Calculated values: band gaps of crystals of space group P3m1

The following 13 crystals of space group P3m1 are shown with band gaps. The calculations used G0W0@PBE and were run in ABINIT 10.8.3. The structures were not relaxed with the method used here. They were relaxed with LDA first. The mean atomic mass was not calculated with the other values. It is taken from the formula.

| crystal | mean atomic mass (u) | band gap (eV) |
|---|---|---|
| AlGaSbP | 62.36 | 0.76 |
| AlGaSbAs | 73.35 | 0.83 |
| Zn2TeS | 72.60 | 1.02 |
| YInN2 | 57.94 | 1.05 |
| Ga2InN3 | 49.38 | 1.16 |
| GaBSbP | 58.32 | 1.23 |
| InAlN2 | 42.45 | 1.86 |
| Ga2CS | 45.88 | 1.91 |
| GaAlP2 | 39.66 | 2.22 |
| ScInN2 | 46.95 | 2.27 |
| Mg2TeS | 52.07 | 2.90 |
| ScGa2N3 | 37.74 | 3.02 |
| LaScO3 | 46.37 | 5.41 |

A higher mean atomic mass goes with a smaller band gap in most cases here. Mg2TeS and InAlN2 go against this. The mean atomic mass of Mg2TeS is higher, 52.07 u against 42.45 u. Yet its band gap is larger, 2.90 eV against 1.86 eV.

Ga2CS and LaScO3 nearly match in mean atomic mass, at 45.88 u and 46.37 u. They differ clearly in band gap, at 1.91 eV and 5.41 eV. LaScO3 has the largest band gap in the table, 5.41 eV. AlGaSbP has the smallest band gap, 0.76 eV.